I calculated the maximum zone-centre phonon frequency without LO shift, phonon-limited resistivity at 300 K, minimum optical phonon frequency and mean nearest-neighbour distance of 20 crystals that contain titanium with PBEsol, using the unnamed plane-wave code, and collected the results in the following table.

| crystal | structure | max. phonon at Γ, no LO shift (cm⁻¹) | resistivity from phonons at 300 K (μΩ cm) | min. optical phonon at Γ (cm⁻¹) | mean nearest-neighbour distance (Å) |
|---|---|---|---|---|---|
| Ti3VC4 | I4/mmm | 685.69 | 26 | 271.1 | 2.11 |
| TiNbCN | I4_1md | 667.44 | 20 | 207.6 | 2.13 |
| Ti3NbN4 | Pm-3m | 583.40 | 20 | 197.7 | 2.13 |
| Ti3MoC4 | I4/mmm | 659.69 | 30 | 233.1 | 2.14 |
| TiMo2CN2 | P-6m2 | 692.34 | 27 | 190.5 | 2.15 |
| TiTa2N3 | Amm2 | 591.11 | 29 | 130.7 | 2.18 |
| ZrTiC2 | R-3m | 686.29 | 16 | 225.3 | 2.22 |
| Ti2SnC | P6_3/mmc | 628.81 | 13 | 70.7 | 2.32 |
| Ti2AlB | P6_3/mmc | 615.79 | 33 | 86.5 | 2.35 |
| Zr2TiNiSi4 | Pm | 409.22 | 72 | 129.4 | 2.49 |
| Ti2TaSi2 | P4/mbm | 477.94 | 16 | 88.6 | 2.49 |
| TiMo3 | Pm-3n | 288.46 | 40 | 121.9 | 2.57 |
| TiAl2Ru3 | P-3m1 | 350.35 | 15 | 176.4 | 2.58 |
| Ti3Ru2 | I4/mmm | 330.76 | 11 | 136.3 | 2.63 |
| TiCu2Ag | I-4m2 | 259.73 | 34 | 143.4 | 2.67 |
| TiRh3 | Cu3Au type | 225.24 | 12 | 173.3 | 2.69 |
| TiTaW2 | Cmm2 | 225.16 | 26 | 77.5 | 2.72 |
| TiTaMo2 | P4mm | 281.12 | 15 | 123.0 | 2.72 |
| TiTaAlMo | P4mm | 312.52 | 30 | 136.3 | 2.73 |
| TiPt3 | Cu3Au type | 177.05 | 14 | 105.2 | 2.76 |

Within this set of crystals, mean nearest-neighbour distance and phonon-limited resistivity at 300 K showed no clear connection. For TiMo3 and TiAl2Ru3, the mean nearest-neighbour distance was nearly equal, 2.57 Å against 2.58 Å, yet the phonon-limited resistivity at 300 K differed clearly, 40 μΩ cm against 15 μΩ cm. Calculations like these said nothing about whether the crystals can all be made. Some of them have never been more than paper structures.